Using GPAW with r2SCAN, we computed the densities of states near the Fermi level of 15 crystals of two elements. The table summarizes the results. Geometries were relaxed with PBE before the runs reported here. No calculation is needed for the mean atomic mass, which the formula fixes.

| crystal | structure | DOS within 0.2 eV of the Fermi level (states/eV per atom) | mean atomic mass (u) |
|---|---|---|---|
| NbW | Cmmm | 0.664 | 138 |
| NiPt | P4/mmm | 1.046 | 127 |
| TaCu | R-3m | 0.722 | 122 |
| CdTe | rock salt | 0.343 | 120 |
| AlPb | R-3m | 0.451 | 117 |
| PtSi | P2_13 | 0.213 | 112 |
| HfGa8 | I4/mmm | 0.475 | 82 |
| SnP | I4mm | 0.244 | 75 |
| MgCd | WC type | 0.287 | 68 |
| SnC | R-3m | 0.114 | 65 |
| AlCu3 | Fm-3m | 0.259 | 54 |
| MoSi2 | I4/mmm | 0.072 | 51 |
| CaSi | Cmcm | 0.382 | 34 |
| MgAl | R-3m | 0.384 | 26 |
| SiC | NiAs type | 0.092 | 20 |

As the mean atomic mass rises, the density of states near the Fermi level mostly rises too, though not in every case. Compare PtSi and MgAl: PtSi has the higher mean atomic mass, 112 u against 26 u, yet its density of states near the Fermi level of 0.213 states/eV per atom is lower than the 0.384 states/eV per atom found for MgAl. Likewise, the density of states near the Fermi level of SnP is lower than that of CaSi (0.244 states/eV per atom against 0.382 states/eV per atom), even though SnP has the higher mean atomic mass, 75 u compared with 34 u. For the 4 crystals that contain silicon, the mean density of states near the Fermi level is 0.190 states/eV per atom, compared with 0.454 states/eV per atom for all other entries. In this set, the density of states near the Fermi level is highest for NiPt (1.046 states/eV per atom) and lowest for MoSi2 (0.072 states/eV per atom).